# Change in volume per atom and distance to the site's neighbours of antimony-doped crystals

In this exercise we look at 8 antimony-doped crystals. For each one, the change in volume per atom and distance to the site's neighbours were calculated with PET-OMat-S, using UPET.

```json
[
  {"crystal": "VMnB2O6", "crystal structure": "R-3", "defect": "Sb-doped, cell of 40 atoms", "change in volume (%)": 2.572, "mean distance to neighbours (Å)": 2.02},
  {"crystal": "SiC", "crystal structure": "P6_3mc", "defect": "Sb-doped, cell of 32 atoms", "change in volume (%)": 2.705, "mean distance to neighbours (Å)": 2.07},
  {"crystal": "NbSiC2", "crystal structure": "P3m1", "defect": "Sb-doped, cell of 32 atoms", "change in volume (%)": 0.832, "mean distance to neighbours (Å)": 2.16},
  {"crystal": "Al2GaAs3", "crystal structure": "P3m1", "defect": "Sb-doped, cell of 24 atoms", "change in volume (%)": 1.995, "mean distance to neighbours (Å)": 2.62},
  {"crystal": "SiGe", "crystal structure": "P3m1", "defect": "Sb-doped, cell of 48 atoms", "change in volume (%)": 1.417, "mean distance to neighbours (Å)": 2.66},
  {"crystal": "InP", "crystal structure": "zinc blende", "defect": "Sb-doped, cell of 32 atoms", "change in volume (%)": 1.330, "mean distance to neighbours (Å)": 2.70},
  {"crystal": "TeSe", "crystal structure": "C2", "defect": "Sb-doped, cell of 36 atoms", "change in volume (%)": -1.089, "mean distance to neighbours (Å)": 2.73},
  {"crystal": "Mn3Cd2Te5", "crystal structure": "R3m", "defect": "Sb-doped, cell of 30 atoms", "change in volume (%)": -0.899, "mean distance to neighbours (Å)": 2.74}
]
```

Comparing the columns, crystals with a larger distance to the site's neighbours mostly have a smaller change in volume per atom. An exception appears with Sb-doped SiGe and Sb-doped NbSiC2. Although Sb-doped SiGe has the larger distance to the site's neighbours (2.66 Å against 2.16 Å), its change in volume per atom of 1.417 % is larger than the 0.832 % of Sb-doped NbSiC2.